We calculated the volume per atom and density of 12 crystals of space group P4/mmm that contain platinum. The method was CHGNet 0.3.0, and the program was the chgnet package. The mean atomic mass in the table comes from the formula alone. No calculation was needed for it.

```
crystal   volume per atom (Å³)  mean atomic mass (u)  density (g/cm³)
Al2NiPt                   13.4                 76.93             9.54
Al2CoPt                   13.2                 76.99             9.71
FeNi9Pt2                  11.7                 81.19            11.49
Be2PtRu                   11.1                 78.54            11.73
CuPt                      13.9                129.31            15.43
CoPt                      13.4                127.01            15.75
NiPt                      13.3                126.89            15.80
PdPt                      15.6                150.75            16.09
PtRh                      14.9                149.00            16.56
MnFePt6                   15.0                160.16            17.75
FePt3                     14.7                160.27            18.05
AuPt                      16.9                196.03            19.23
```

In this table, volume per atom and mean atomic mass mostly rise together. A few crystals may depart from this. Compare Al2NiPt with FeNi9Pt2. The volume per atom is 13.4 Å³ for Al2NiPt and 11.7 Å³ for FeNi9Pt2. The mean atomic mass, however, is 76.93 u for Al2NiPt and 81.19 u for FeNi9Pt2, so that of Al2NiPt is lower. The tendency also fails for PdPt compared with FePt3. The volume per atom is 15.6 Å³ for PdPt and 14.7 Å³ for FePt3, so PdPt has the larger volume per atom. The mean atomic mass is 150.75 u for PdPt and 160.27 u for FePt3, so that of PdPt is lower. The 3 crystals that contain nickel have a mean volume per atom of 12.8 Å³. For the others, the mean is 14.3 Å³.